**Lattice parameter b, density and volume per atom for a set of crystals of space group Pbam that contain oxygen**

For 6 crystals of space group Pbam that contain oxygen, we collect here the lattice parameter b, density and volume per atom as obtained from PET-MAD-S 1.6 calculations carried out in UPET. The mean atomic mass is not a result of the calculations but follows directly from the chemical formula.

| crystal | mean atomic mass (u) | b (Å) | density (g/cm³) | volume per atom (Å³) |
|---|---|---|---|---|
| V2O5 | 25.98 | 12.332 | 3.104 | 13.899 |
| Ca2SnO4 | 37.55 | 9.688 | 4.786 | 13.028 |
| Nb2O5 | 37.97 | 12.438 | 3.514 | 17.943 |
| Al4Bi2O9 | 44.66 | 8.116 | 6.219 | 11.925 |
| Cd2SnO4 | 58.22 | 9.906 | 7.623 | 12.683 |
| Ta2O5 | 63.13 | 12.371 | 5.938 | 17.653 |

In most cases, a crystal with a larger volume per atom than another also has a larger lattice parameter b. Among the departures from this tendency is Ca2SnO4. Its volume per atom of 13.028 Å³ exceeds the 12.683 Å³ of Cd2SnO4, whereas its lattice parameter b (9.688 Å) is smaller than the 9.906 Å found for Cd2SnO4. In terms of volume per atom, the table spans from Al4Bi2O9, at 11.925 Å³, up to Nb2O5, at 17.943 Å³.